# Data set on point defects in crystals that contain silicon: maximum atomic spin moment and maximum gap near the Fermi level

This section reports the maximum atomic spin moment and maximum gap near the Fermi level of 13 point defects in crystals that contain silicon. The values were calculated with GPAW 26.7.0, using HSE06@PBE. Prior to these calculations, the structures had been relaxed using PBEsol.

```
crystal    crystal structure                                      defect  max. spin moment of an atom (μB)  max. gap near the Fermi level (eV)
Si3H                       –          H vacancy, sheet, cell of 31 atoms                              0.22                                 1.0
ZrHfSi2O8              I-4m2                  Bi-doped, cell of 36 atoms                              0.19                                 3.2
Si4SnC5                 P3m1            C interstitial, cell of 31 atoms                              0.23                                 1.2
SiO2                    C2/c                                     4.17% N                              0.28                                 3.6
Al2SiO5                 Pnma  Al vacancy (4-fold site), cell of 31 atoms                              0.47                                 4.3
YNbSi2O8                 I-4                   P-doped, cell of 24 atoms                              0.57                                 1.4
Si3N4                   P31c                  Se-doped, cell of 28 atoms                              0.19                                 2.4
SnSiO4               P-42_1m                                     12.5% N                              0.26                                 1.9
HfSi3O8                   C2                   N-doped, cell of 24 atoms                              0.27                                 3.1
Si3GeO8                   C2                  Sb-doped, cell of 24 atoms                              0.19                                 2.8
SiGeO4                  P2_1            F interstitial, cell of 25 atoms                              0.38                                 3.2
Si3Ge3N8                 P-6                                     6.25% C                              0.23                                 2.2
Zr2SiGeO8              P-4m2                  Sb-doped, cell of 24 atoms                              0.18                                 3.0
```

No tendency linking the maximum atomic spin moment to the maximum gap near the Fermi level could be identified from these data. The maximum atomic spin moments range from 0.18 μB for Sb-doped Zr2SiGeO8 to 0.57 μB for P-doped YNbSi2O8.